Using the unnamed code and PBEsol, I worked out the density and volume per atom of 16 crystals of two elements. The results are gathered in the table.

<table>
<tr><th>crystal</th><th>structure</th><th>density (g/cm³)</th><th>volume per atom (Å³)</th></tr>
<tr><td>NiCu2</td><td>fluorite</td><td>7.9</td><td>13.0</td></tr>
<tr><td>Cu2S</td><td>P4_32_12</td><td>6.2</td><td>14.1</td></tr>
<tr><td>ScPt</td><td>CsCl type</td><td>11.5</td><td>17.3</td></tr>
<tr><td>Si4Ge</td><td>C2</td><td>3.0</td><td>20.5</td></tr>
<tr><td>SbSe2</td><td>C2/c</td><td>5.6</td><td>27.5</td></tr>
<tr><td>CuSi2</td><td>I4/mcm</td><td>4.9</td><td>13.5</td></tr>
<tr><td>NiRu</td><td>P3m1</td><td>11.0</td><td>12.1</td></tr>
<tr><td>Zr2Sb</td><td>I4/mmm</td><td>7.7</td><td>21.9</td></tr>
<tr><td>CrP</td><td>Pnma</td><td>5.9</td><td>11.7</td></tr>
<tr><td>ZrTi5</td><td>P-62m</td><td>5.2</td><td>17.7</td></tr>
<tr><td>MoC2</td><td>I4/mmm</td><td>7.4</td><td>9.0</td></tr>
<tr><td>Bi7Sb</td><td>R3m</td><td>9.6</td><td>34.1</td></tr>
<tr><td>CoGe</td><td>C2/m</td><td>8.5</td><td>12.8</td></tr>
<tr><td>Ti2S</td><td>P6_3/mmc</td><td>4.6</td><td>15.5</td></tr>
<tr><td>LiGd</td><td>CsCl type</td><td>5.4</td><td>25.1</td></tr>
<tr><td>Al2S3</td><td>Cc</td><td>2.3</td><td>21.3</td></tr>
</table>

The largest volume per atom in the table belongs to Bi7Sb, at 34.1 Å³, and the smallest to MoC2, at 9.0 Å³. I looked for a link between the density and the volume per atom in these crystals and did not find a clear one. It helps to remember how density is built: mean atomic mass in u, divided by volume per atom in Å³, then multiplied by 1.6605 to arrive at g/cm³. The 3 crystals that contain antimony have a mean volume per atom of 27.8 Å³, the others one of 15.7 Å³.